**Calculated maximum atomic spin moment and band gap across crystals that contain sulfur**

We run VASP with TPSS on 14 crystals that contain sulfur and report their calculated maximum atomic spin moment and band gap in the table. We take the crystal structures as relaxed with PBE and do not relax them again.

| crystal | max. spin moment of an atom (μB) | band gap (eV) |
|---|---|---|
| MnGeS2 (C2/m) | 4.2 | 0.33 |
| VS2 (I-42d) | 1.1 | 0.00 |
| MgMnS2 (P-4m2) | 4.2 | 2.33 |
| MgFeS2O8 (C2/m) | 3.6 | 0.84 |
| MnPbS2 (C2/m) | 4.3 | 0.50 |
| V2S5 (Cmmm) | 0.7 | 0.00 |
| CaOsS3 (cubic perovskite) | 1.4 | 0.00 |
| MnPtS2 (C2/m) | 4.2 | 0.29 |
| MnSnS2 (C2/m) | 4.2 | 0.24 |
| Mn2SeS (C222) | 4.1 | 1.32 |
| MgMnSeS (Pmm2) | 4.4 | 1.09 |
| KFe2S6 (Fd-3m) | 1.8 | 0.00 |
| Fe4S3O3 (R32) | 3.5 | 0.00 |
| FeSO4 (Cmcm) | 3.6 | 0.46 |

The table places MgMnSeS at the top in maximum atomic spin moment, with 4.4 μB, and V2S5 at the bottom, with 0.7 μB. Where the maximum atomic spin moment is larger, the band gap is usually larger too. An exception is MnPtS2, whose maximum atomic spin moment of 4.2 μB is larger than that of MgFeS2O8 (3.6 μB), while its band gap, 0.29 eV, is smaller than that of MgFeS2O8, 0.84 eV. The mean maximum atomic spin moment reaches 4.2 μB among the 7 crystals that contain manganese and 2.2 μB among the rest.